### Calculated values of longitudinal speed of sound, mean nearest-neighbour distance, Young's modulus and Poisson's ratio across crystals that contain indium

For 15 crystals that contain indium, we calculated the longitudinal speed of sound, mean nearest-neighbour distance, Young's modulus and Poisson's ratio with PET-MAD-S 1.6, using UPET 0.3.1, and the results are collected in the table below.

| crystal | structure | longitudinal speed of sound (km/s) | mean nearest-neighbour distance (Å) | Young's modulus (GPa) | Poisson's ratio |
|---|---|---|---|---|---|
| Ga2In3As5 | Imm2 | 4.2 | 2.52 | 78 | 0.27 |
| GaIn2B3Sb6 | P3m1 | 4.1 | 2.43 | 78 | 0.28 |
| Ga2InAsP2 | I-4m2 | 5.0 | 2.43 | 98 | 0.26 |
| InN | zinc blende | 5.5 | 2.16 | 141 | 0.33 |
| In5Ag2 | C2/m | 2.6 | 3.09 | 14 | 0.45 |
| LiIn2Ir | Heusler | 4.0 | 2.80 | 113 | 0.33 |
| In4TeS3 | P2_1 | 3.1 | 2.58 | 43 | 0.23 |
| Sc3In2N5 | C2/m | 7.7 | 2.25 | 307 | 0.24 |
| InBN2 | P-4m2 | 7.4 | 1.78 | 262 | 0.30 |
| YInPd | half-Heusler | 3.8 | 2.88 | 48 | 0.39 |
| Al3In2AsP4 | R3m | 5.7 | 2.41 | 95 | 0.27 |
| AlIn3SbAs3 | P3m1 | 4.1 | 2.62 | 67 | 0.30 |
| Ga3InN4 | P-43m | 6.8 | 1.99 | 235 | 0.28 |
| Al5InAs5P | Pm | 5.5 | 2.45 | 95 | 0.26 |
| Al4In2As5P | Pm | 5.1 | 2.46 | 89 | 0.27 |

The longitudinal speed of sound and the mean nearest-neighbour distance largely run against each other, so a higher longitudinal speed of sound mostly comes with a smaller mean nearest-neighbour distance. Compare Al4In2As5P with GaIn2B3Sb6. The longitudinal speed of sound is higher for Al4In2As5P (5.1 km/s against 4.1 km/s), but the mean nearest-neighbour distance of Al4In2As5P is larger (2.46 Å against 2.43 Å). LiIn2Ir and In4TeS3 likewise do not follow the pattern: with a longitudinal speed of sound of 4.0 km/s, LiIn2Ir lies above In4TeS3 at 3.1 km/s, but the mean nearest-neighbour distance of LiIn2Ir, 2.80 Å, is larger than the 2.58 Å found for In4TeS3. The mean nearest-neighbour distance ranges from 1.78 Å for InBN2 up to 3.09 Å for In5Ag2.